For 7 films with (110) faces, band gap and ionisation energy were calculated with rev-vdW-DF2 in VASP, and the table gives the results. The structures used here had been relaxed with r2SCAN.

| crystal | crystal structure | film | band gap (eV) | ionisation energy (eV) |
|---|---|---|---|---|
| ThCl4(110) | I4_1/amd | 17.9 Å | 3.620 | 8.29 |
| InAgSe2(110) | I-42d | 4.3 Å | 1.798 | 6.03 |
| Zn3SO2(110) | Cmc2_1 | 10.2 Å | 1.698 | 6.54 |
| AgGaS2(110) | I-42d | 8.0 Å | 1.694 | 6.15 |
| InSb(110) | zinc blende | 9.2 Å | 0.647 | 4.71 |
| BP(110) | zinc blende | 6.4 Å | 0.641 | 5.95 |
| MgGeP2(110) | I-42d | 6.1 Å | 0.620 | 5.41 |

At the ends of the ionisation energy range stand InSb(110), with 4.71 eV, and ThCl4(110), with 8.29 eV. As a rule, though not in every case, the crystals with a larger band gap also have a higher ionisation energy. The tendency fails for InAgSe2(110) and Zn3SO2(110): band gap 1.798 eV against 1.698 eV, ionisation energy 6.03 eV against 6.54 eV. The crystal with the larger band gap, InAgSe2(110), has the lower ionisation energy.